## Mean nearest-neighbour distance and formation energy for a set of crystals of three elements

For 15 crystals of three elements, we calculated the mean nearest-neighbour distance and formation energy with r2SCAN+D4, using VASP 6.6.1. The results are collected in the table below.

```
crystal   structure  mean nearest-neighbour distance (Å)  formation energy (eV/atom)
Ba3MgO4       Pm-3m                                2.670                       -2.50
MgZnO2         P3m1                                1.966                       -2.34
BaMg3O4       Pm-3m                                2.377                       -2.30
Ag3PO3          R3c                                1.924                       -1.01
Al4SbN3          Cm                                1.964                       -0.84
GaInS2       P6_3mc                                2.429                       -0.74
Ag3AsO3         R3c                                1.974                       -0.69
In4Se3S        P3m1                                2.616                       -0.68
Mg2SbS2    P6_3/mmc                                2.553                       -0.68
GaIn3Te4       P3m1                                2.752                       -0.43
Ga2SbAs        P3m1                                2.502                       -0.28
In2SbAs        P3m1                                2.691                       -0.26
BiSbTe3        R-3m                                3.063                       -0.20
GaInSb2        P3m1                                2.699                       -0.18
TlAgSe2       I-4m2                                2.735                       -0.03
```

In most cases, the crystal with the larger mean nearest-neighbour distance also has the higher formation energy. Against the tendency, the formation energy of Ba3MgO4 is lower than that of Ag3AsO3 (-2.50 eV/atom against -0.69 eV/atom), even though Ba3MgO4 has the larger mean nearest-neighbour distance (2.670 Å against 1.974 Å).